**Results for crystals of space group R-3m: mean nearest-neighbour distances**

Using SevenNet 0.13.0 with SevenNet-0, we computed the mean nearest-neighbour distances of 14 crystals of space group R-3m. The table gives the values. Unlike the other columns, the mean atomic mass followed directly from the formula.

| crystal | mean nearest-neighbour distance (Å) | mean atomic mass (u) |
|---|---|---|
| Sn2SeS | 2.9561 | 87 |
| Zr2TiAl | 2.9652 | 64 |
| LiY3Cd2Pd2 | 2.8782 | 89 |
| Al4Ni | 2.6125 | 33 |
| NaTiO2 | 2.1567 | 26 |
| Ba2Al2HgO6 | 1.9579 | 57 |
| Pd3Bi2S2 | 2.5198 | 114 |
| BP | 1.8523 | 21 |
| Mg3Zn2O5 | 2.1328 | 28 |
| LaAuTe2 | 3.0590 | 148 |
| ScBN2 | 1.9680 | 21 |
| CoRu | 2.5478 | 80 |
| CsBiF4 | 2.4475 | 70 |
| Li2MgCdAg4 | 2.8261 | 73 |

Crystals with a larger mean nearest-neighbour distance mostly had a higher mean atomic mass as well, though not in every case. Zr2TiAl and Pd3Bi2S2 went against the tendency. The mean nearest-neighbour distance was larger for Zr2TiAl (2.9652 Å) than for Pd3Bi2S2 (2.5198 Å), while the mean atomic mass of Zr2TiAl (64 u) was lower than that of Pd3Bi2S2 (114 u). The largest mean nearest-neighbour distance in the table was found for LaAuTe2, at 3.0590 Å. The smallest mean nearest-neighbour distance was that of BP, at 1.8523 Å.

Some of these crystals exist only on paper, and calculations of this kind do not tell whether they can be made.